### Point defects in crystals that contain phosphorus: change in volume per atom and gap between filled and empty levels

Using VASP at the GAM level, we have calculated the change in volume per atom and gap between filled and empty levels of 7 point defects in crystals that contain phosphorus, and the table below sets them side by side.

| crystal | crystal structure | defect | change in volume (%) | gap between filled and empty levels (eV) |
|---|---|---|---|---|
| BP | wurtzite | Cl-doped, cell of 72 atoms | 1.130 | 0.0 |
| ZnSnP2 | I-42d | Ti-doped, cell of 40 atoms | -0.816 | 1.0 |
| ZnCdSi2P4 | I-4 | Hg-doped, cell of 40 atoms | -0.019 | 1.9 |
| Ga3InAs2P2 | R3m | N-doped, cell of 32 atoms | -2.408 | 0.0 |
| CdSnP2 | I-42d | Ge-doped, cell of 40 atoms | -1.214 | 0.8 |
| Al4In4AsP7 | P2 | Sn-doped, cell of 32 atoms | 2.773 | 0.0 |
| ZnP2 | Pna2_1 | Sb-doped, cell of 24 atoms | 3.331 | 1.4 |

If we separate out the 3 crystals that contain zinc, their mean gap between filled and empty levels comes to 1.4 eV, compared with 0.2 eV for the others. In this table, the gap between filled and empty levels and the change in volume per atom show no clear relation to each other.